## Crystals that contain silver with their calculated density, density of states near the Fermi level and mean nearest-neighbour distance

Listed are 7 crystals that contain silver and their density, density of states near the Fermi level and mean nearest-neighbour distance. The calculations used PBEsol and were carried out in VASP.

| crystal | structure | density (g/cm³) | DOS within 0.2 eV of the Fermi level (states/eV per atom) | mean nearest-neighbour distance (Å) |
|---|---|---|---|---|
| Ag2Au3 | Immm | 15.93 | 0.247 | 2.85 |
| AgSiF6 | P-1 | 4.20 | 0.674 | 1.75 |
| Al2CuAg | P2/m | 6.33 | 0.320 | 2.67 |
| Th2Ag | I4/mcm | 11.80 | 1.227 | 3.07 |
| HfAgGe | I4/mmm | 11.32 | 0.254 | 2.69 |
| Ni6Ag2BiSb | Pmm2 | 9.85 | 0.745 | 2.45 |
| Cu3Ag2AuSn2 | Pm | 10.82 | 0.272 | 2.75 |

At one end of the mean nearest-neighbour distance column stands Th2Ag with 3.07 Å. At the other end stands AgSiF6 with 1.75 Å. The density mostly follows the mean nearest-neighbour distance. A larger mean nearest-neighbour distance usually comes with a higher density. Compare Al2CuAg with Ni6Ag2BiSb. With 2.67 Å against 2.45 Å, Al2CuAg has the larger mean nearest-neighbour distance. Its density, however, is lower, at 6.33 g/cm³ against 9.85 g/cm³. The mean nearest-neighbour distance of Al2CuAg is 2.67 Å, close to the 2.69 Å of HfAgGe. The density, however, is 6.33 g/cm³ for Al2CuAg and 11.32 g/cm³ for HfAgGe.